The table below lists the Poisson's ratio, estimated Vickers hardness and longitudinal speed of sound of 10 crystals of space group Pmm2 that contain phosphorus, all calculated with PET-MAD-S 1.6+D3(BJ) in UPET.

```
crystal         Poisson's ratio  estimated Vickers hardness (GPa)  longitudinal speed of sound (km/s)
In6Sb2As3P               0.3057                              3.68                                3.95
In4SbAsP2                0.3086                              3.86                                4.17
AlIn3SbAsP2              0.2920                              4.47                                4.52
Ga3In3Sb2As2P2           0.2802                              4.59                                4.32
Al2In2SbAsP2             0.2891                              4.77                                4.89
Al3InSbAsP2              0.2766                              5.25                                5.36
Al6Sb2As3P               0.2608                              5.61                                5.51
AlGaIn2P4                0.2800                              5.77                                5.50
Al4SbAsP2                0.2623                              5.90                                6.03
Al4As3P                  0.2571                              6.35                                6.12
```

As a rule, longitudinal speed of sound and estimated Vickers hardness rise together in this table. AlIn3SbAsP2 and Ga3In3Sb2As2P2 go against this tendency. AlIn3SbAsP2 has the higher longitudinal speed of sound (4.52 km/s against 4.32 km/s), yet its estimated Vickers hardness is lower than that of Ga3In3Sb2As2P2: 4.47 GPa compared with 4.59 GPa. Al4As3P tops the list for estimated Vickers hardness with 6.35 GPa, while In6Sb2As3P comes last with 3.68 GPa.